Below are 12 crystals that contain sodium with their formation energy and minimum direct gap, all computed at the PBE level using Quantum ESPRESSO 7.5.

```
crystal        structure  formation energy (eV/atom)  minimum direct gap (eV)
Na2LiCo3O6          C2/m                       −1.35                      1.0
Na2LiGa3Se3S3       P31m                       −0.76                      1.3
NaAuC2N2             R-3                       −0.08                      1.8
Na2PbO2             C2/c                       −1.17                      2.0
NaAgBrCl             R3m                       −1.08                      2.3
Na2YAuCl6          Fm-3m                       −1.49                      2.3
NaTlI2            P4/mmm                       −0.98                      2.5
Na2CO3              C2/m                       −1.75                      3.9
NaLaW2O8             I-4                       −2.53                      4.1
CsNaCl2             R-3m                       −1.87                      4.6
NaLiAs2F12          R-3m                       −2.30                      4.8
NaYF4               R-3m                       −3.66                      6.7
```

Of all entries, NaYF4 has the largest minimum direct gap, at 6.7 eV, and Na2LiCo3O6 the smallest, at 1.0 eV. Across the table, formation energy and minimum direct gap mostly move in opposite directions, a higher formation energy usually meaning a smaller minimum direct gap. NaTlI2 runs against this trend: its formation energy is higher than that of Na2LiCo3O6 (−0.98 eV/atom against −1.35 eV/atom), yet its minimum direct gap, at 2.5 eV, is larger than the 1.0 eV of Na2LiCo3O6.

Whether every one of these crystals can actually be made is not settled by such calculations. Some of them exist only on paper.